# Computed mean nearest-neighbour distance and surface energy of films with (11-20) faces that contain sulfur

We consider 14 films with (11-20) faces that contain sulfur. Their mean nearest-neighbour distance and surface energy were computed in UPET 0.3.1 at the PET-OMAD-S level and are listed below.

```
crystal            crystal structure    film  mean nearest-neighbour distance (Å)  surface energy (J/m²)
GaInS3(11-20)                    R3c   9.5 Å                                2.323                  0.406
Zn2TeS(11-20)                   P3m1   4.0 Å                                2.328                  0.222
Mg2SeS(11-20)                   P3m1  12.5 Å                                2.444                  0.486
In2SiS(11-20)                    R3m   8.5 Å                                2.555                  0.424
CdS(11-20)                  wurtzite   6.2 Å                                2.468                  0.410
InCuTeS(11-20)                   R3m   8.4 Å                                2.396                  0.276
NaBiS2(11-20)                   R-3m   8.1 Å                                2.625                  0.437
Ge4SnTe2S3(11-20)                R3m   4.0 Å                                2.522                  0.219
CsLiS(11-20)                P6_3/mmc   6.4 Å                                2.606                  0.346
Cd2TeS(11-20)                   P3m1   4.3 Å                                2.528                  0.213
TlBiS2(11-20)                   R-3m   4.1 Å                                2.660                  0.266
Pb2SeS(11-20)                   R-3m   8.6 Å                                2.767                  0.341
GeS(11-20)                       R3m   5.6 Å                                2.344                  0.512
PbSnS2(11-20)                   R-3m   4.2 Å                                2.628                  0.224
```

For these crystals, the surface energy and the mean nearest-neighbour distance appear to be unrelated. At the top of the range lies Pb2SeS(11-20), with a mean nearest-neighbour distance of 2.767 Å. At the bottom lies GaInS3(11-20), with 2.323 Å.